In the table below, 10 sheets that contain niobium are listed together with their work function and density of states near the Fermi level, which were calculated with r2SCAN using VASP 6.6.1. The geometries were taken from an earlier relaxation with PBEsol.

| crystal | work function (eV) | DOS within 0.2 eV of the Fermi level (states/eV per atom) |
|---|---|---|
| NbMoS4 | 6.159 | 0.4 |
| NbWO4 | 7.398 | 0.3 |
| NbMoTe4 | 5.090 | 0.6 |
| Nb2Se3S | 5.741 | 0.7 |
| Nb3Se4S2 | 5.116 | 0.6 |
| NbWS4 | 6.029 | 0.4 |
| NbWSe4 | 5.479 | 0.5 |
| NbW3O8 | 7.201 | 0.1 |
| HfNbMoS6 | 5.585 | 0.6 |
| NbWTe4 | 5.042 | 0.6 |

For most entries, a larger work function is accompanied by a lower density of states near the Fermi level. This does not hold for Nb2Se3S and NbMoTe4. The work function of Nb2Se3S is larger (5.741 eV against 5.090 eV), but its density of states near the Fermi level is higher (0.7 states/eV per atom against 0.6 states/eV per atom). The work function ranges from 5.042 eV for NbWTe4 to 7.398 eV for NbWO4.